**Results for crystals of four elements: volume per atom, minimum optical phonon frequency, formation energy and maximum zone-centre phonon frequency without LO shift**

This table gives the volume per atom, minimum optical phonon frequency, formation energy and maximum zone-centre phonon frequency without LO shift of 9 crystals of four elements. The values are results of calculations with PET-OMAD-S+D3(BJ) in UPET.

| crystal | volume per atom (Å³) | min. optical phonon at Γ (cm⁻¹) | formation energy (eV/atom) | max. phonon at Γ, no LO shift (cm⁻¹) |
|---|---|---|---|---|
| ZrSiGeN4 (Pm) | 12.25 | -79.4 | -0.8691 | 1000.6 |
| NaPTeSe (P3m1) | 29.41 | -74.9 | -0.0050 | 368.1 |
| K2Al2Se3S (P3m1) | 25.74 | -51.8 | -0.8730 | 638.5 |
| Al2Ga5InS8 (P3m1) | 20.75 | 18.3 | -0.7529 | 450.8 |
| Mo4Te3Se2S3 (Pm) | 19.41 | 26.4 | -0.6662 | 405.4 |
| Mo4TeSe4S3 (Cm) | 18.35 | 33.5 | -0.7783 | 432.4 |
| BiSb5Te6Se3 (Cm) | 28.33 | 34.6 | -0.2001 | 172.4 |
| AlGa7As5P3 (Cm) | 21.09 | 55.0 | -0.3138 | 429.4 |
| AlGa3InN5 (Cm) | 10.24 | 93.7 | -0.4268 | 667.3 |

The volume per atom spans a range from 10.24 Å³ for AlGa3InN5 to 29.41 Å³ for NaPTeSe. On the whole, the volume per atom is smaller where the maximum zone-centre phonon frequency without LO shift is higher. This is a tendency, not a law. K2Al2Se3S is an exception. Its maximum zone-centre phonon frequency without LO shift is higher than that of Mo4Te3Se2S3 (638.5 cm⁻¹ against 405.4 cm⁻¹). Yet its volume per atom, 25.74 Å³, is larger than that of Mo4Te3Se2S3, 19.41 Å³. The mean volume per atom is 24.25 Å³ among the 5 crystals that contain selenium. It is 16.08 Å³ among all other entries.

A negative entry among the phonon frequencies marks an imaginary frequency. Its presence indicates that the structure, as given, is not stable.